For 9 sheets that contain selenium, the table gives the electron affinity and band gap that LDA calculations in GPAW yield. Before these calculations, the crystal structures were relaxed with PBE+D3(BJ).

```
crystal                      form  electron affinity (eV)  band gap (eV)
ZnSe                 single layer                    3.95           2.17
Bi2Sb2Te5Se          single layer                    4.45           0.77
SbAsTe2Se            single layer                    4.44           0.68
BiSb3Te4Se2          single layer                    4.62           0.63
BiSbTeSe2    parallel, Se over Te                    5.09           0.47
TiPtSnSe6                3 layers                    5.20           0.41
Pt2SnSe6                 2 layers                    4.95           0.41
SnSe2                    5 layers                    5.64           0.40
InSbTe2Se                2 layers                    5.00           0.26
```

The electron affinity ranges from 3.95 eV for ZnSe to 5.64 eV for SnSe2. As a rule, the band gap is smaller where the electron affinity is larger. TiPtSnSe6 runs against this tendency: its electron affinity is larger than that of InSbTe2Se (5.20 eV against 5.00 eV), yet its band gap is larger (0.41 eV against 0.26 eV).